The table collects the calculated ionisation energy and minimum direct gap of 8 films that contain silicon, obtained with SCAN as implemented in VASP 6.6.1. The geometries used here had been obtained beforehand by relaxation with r2SCAN.

| crystal | crystal structure | film | ionisation energy (eV) | minimum direct gap (eV) |
|---|---|---|---|---|
| SiO2(110) | rutile | 14.8 Å | 8.3 | 4.6 |
| SiC(10-10) | P6_3mc | 10.7 Å, H-capped | 5.2 | 2.9 |
| Si3Ge(110) | Pmma | 6.9 Å, H-capped | 5.6 | 2.2 |
| Al2SiGeO7(010) | Cm | 3.9 Å | 6.0 | 1.7 |
| Si4GeSn(11-20) | P3m1 | 8.1 Å, H-capped | 4.8 | 1.4 |
| SiSn(100) | Imm2 | 8.4 Å, H-capped | 4.7 | 1.3 |
| SiGe(10-10) | wurtzite | 16.9 Å, H-capped | 4.4 | 0.9 |
| Si3Sn(100) | P2/m | 22.8 Å, H-capped | 4.4 | 0.6 |

- Crystals with a larger minimum direct gap tend to have a higher ionisation energy as well.
- An exception to this tendency is provided by SiC(10-10) and Al2SiGeO7(010): SiC(10-10) has the larger minimum direct gap of the two (2.9 eV against 1.7 eV), yet its ionisation energy (5.2 eV) is lower than that of Al2SiGeO7(010) (6.0 eV).
- For the remaining crystals the mean minimum direct gap is 2.5 eV, whereas for the 3 crystals that contain tin it is 1.1 eV.
- The largest minimum direct gap in the table is found for SiO2(110) (4.6 eV), and the smallest minimum direct gap for Si3Sn(100) (0.6 eV).